The table lists 20 films with (100) faces that contain silicon with their surface energy, work function and mean nearest-neighbour distance, calculated with PBE in VASP.

```json
[
  {"crystal": "VCo2NiSi2(100)", "crystal structure": "Pmn2_1", "film": "7.3 Å", "surface energy (J/m²)": 2.24, "work function (eV)": 4.68, "mean nearest-neighbour distance (Å)": 2.25},
  {"crystal": "Ti2CoNiSi2(100)", "crystal structure": "Pmn2_1", "film": "3.7 Å", "surface energy (J/m²)": 2.25, "work function (eV)": 4.53, "mean nearest-neighbour distance (Å)": 2.33},
  {"crystal": "CoIrSiGe(100)", "crystal structure": "P2_1", "film": "13.9 Å", "surface energy (J/m²)": 1.54, "work function (eV)": 4.54, "mean nearest-neighbour distance (Å)": 2.34},
  {"crystal": "TiCoNiSi6(100)", "crystal structure": "I4mm", "film": "7.3 Å", "surface energy (J/m²)": 1.40, "work function (eV)": 4.66, "mean nearest-neighbour distance (Å)": 2.35},
  {"crystal": "IrSi(100)", "crystal structure": "Pnma", "film": "11.1 Å", "surface energy (J/m²)": 2.50, "work function (eV)": 4.94, "mean nearest-neighbour distance (Å)": 2.40},
  {"crystal": "PdPtSiGe(100)", "crystal structure": "Pmn2_1", "film": "7.2 Å", "surface energy (J/m²)": 1.20, "work function (eV)": 4.64, "mean nearest-neighbour distance (Å)": 2.43},
  {"crystal": "Pt2Si(100)", "crystal structure": "I4/mmm", "film": "6.0 Å", "surface energy (J/m²)": 1.47, "work function (eV)": 5.03, "mean nearest-neighbour distance (Å)": 2.44},
  {"crystal": "ZrCuSiAs(100)", "crystal structure": "P4/nmm", "film": "3.7 Å", "surface energy (J/m²)": 1.38, "work function (eV)": 4.68, "mean nearest-neighbour distance (Å)": 2.49},
  {"crystal": "Ir2SiGe(100)", "crystal structure": "P2_1", "film": "14.5 Å", "surface energy (J/m²)": 0.97, "work function (eV)": 4.60, "mean nearest-neighbour distance (Å)": 2.49},
  {"crystal": "HfIrSi2(100)", "crystal structure": "Pmn2_1", "film": "12.1 Å", "surface energy (J/m²)": 1.42, "work function (eV)": 4.46, "mean nearest-neighbour distance (Å)": 2.51},
  {"crystal": "ScNbSi2(100)", "crystal structure": "Pmn2_1", "film": "9.2 Å", "surface energy (J/m²)": 1.81, "work function (eV)": 3.71, "mean nearest-neighbour distance (Å)": 2.52},
  {"crystal": "LaIrSi3(100)", "crystal structure": "I4mm", "film": "6.4 Å", "surface energy (J/m²)": 1.22, "work function (eV)": 3.97, "mean nearest-neighbour distance (Å)": 2.54},
  {"crystal": "ZrPtSi2(100)", "crystal structure": "Pmn2_1", "film": "12.3 Å", "surface energy (J/m²)": 1.12, "work function (eV)": 4.15, "mean nearest-neighbour distance (Å)": 2.56},
  {"crystal": "WMoSi4(100)", "crystal structure": "Cmmm", "film": "6.8 Å", "surface energy (J/m²)": 2.21, "work function (eV)": 4.25, "mean nearest-neighbour distance (Å)": 2.56},
  {"crystal": "WSiGe(100)", "crystal structure": "Cmmm", "film": "7.0 Å", "surface energy (J/m²)": 1.86, "work function (eV)": 4.37, "mean nearest-neighbour distance (Å)": 2.56},
  {"crystal": "LaSi2(100)", "crystal structure": "I4_1/amd", "film": "4.3 Å", "surface energy (J/m²)": 1.02, "work function (eV)": 2.92, "mean nearest-neighbour distance (Å)": 2.57},
  {"crystal": "NbWSi4(100)", "crystal structure": "C2/m", "film": "12.1 Å", "surface energy (J/m²)": 2.08, "work function (eV)": 4.27, "mean nearest-neighbour distance (Å)": 2.58},
  {"crystal": "TiNbSi2(100)", "crystal structure": "Immm", "film": "5.4 Å", "surface energy (J/m²)": 1.93, "work function (eV)": 4.08, "mean nearest-neighbour distance (Å)": 2.58},
  {"crystal": "TiTaSi2(100)", "crystal structure": "Cmmm", "film": "5.4 Å", "surface energy (J/m²)": 1.98, "work function (eV)": 4.15, "mean nearest-neighbour distance (Å)": 2.60},
  {"crystal": "YSi(100)", "crystal structure": "Cmcm", "film": "4.3 Å", "surface energy (J/m²)": 1.55, "work function (eV)": 3.62, "mean nearest-neighbour distance (Å)": 2.66}
]
```

YSi(100) has the largest mean nearest-neighbour distance in the table, 2.66 Å, and VCo2NiSi2(100) the smallest, 2.25 Å. A larger mean nearest-neighbour distance tends to go with a smaller work function in this table. NbWSi4(100) and ScNbSi2(100) go against this tendency: NbWSi4(100) has the larger mean nearest-neighbour distance (2.58 Å against 2.52 Å), yet its work function, 4.27 eV, is larger than that of ScNbSi2(100), 3.71 eV. The mean nearest-neighbour distance hardly separates WMoSi4(100) from LaSi2(100) (2.56 Å and 2.57 Å), while the work function does: 4.25 eV for WMoSi4(100), 2.92 eV for LaSi2(100).